For each of 8 crystals of space group I4mm that contain bromine, the following table gives the lattice parameter c and band gap as calculated with LDA in the unnamed plane-wave code.

<table>
<tr><th>crystal</th><th>c (Å)</th><th>band gap (eV)</th></tr>
<tr><td>Cs2GeI5Br</td><td>11.17</td><td>0.0</td></tr>
<tr><td>Cs2SnI5Br</td><td>11.12</td><td>0.0</td></tr>
<tr><td>Cs2ZrI5Br</td><td>11.00</td><td>1.5</td></tr>
<tr><td>Cs2TiI5Br</td><td>10.86</td><td>0.6</td></tr>
<tr><td>Rb2TeBr5Cl</td><td>10.25</td><td>1.6</td></tr>
<tr><td>Rb2TeBrCl5</td><td>10.03</td><td>2.0</td></tr>
<tr><td>Cs2TiBrCl5</td><td>9.80</td><td>1.7</td></tr>
<tr><td>Cs2TiIBrCl4</td><td>9.63</td><td>1.1</td></tr>
</table>

Crystals with a larger band gap tend to have a smaller lattice parameter c. Compared with Cs2TiIBrCl4, Rb2TeBr5Cl has a larger band gap (1.6 eV vs. 1.1 eV) and still a larger lattice parameter c (10.25 Å vs. 9.63 Å), contrary to the trend. Splitting the table into the 4 crystals that contain chlorine and the rest gives mean values of lattice parameter c of 9.93 Å and 11.04 Å, respectively. Across the table, the lattice parameter c ranges from 9.63 Å for Cs2TiIBrCl4 to 11.17 Å for Cs2GeI5Br.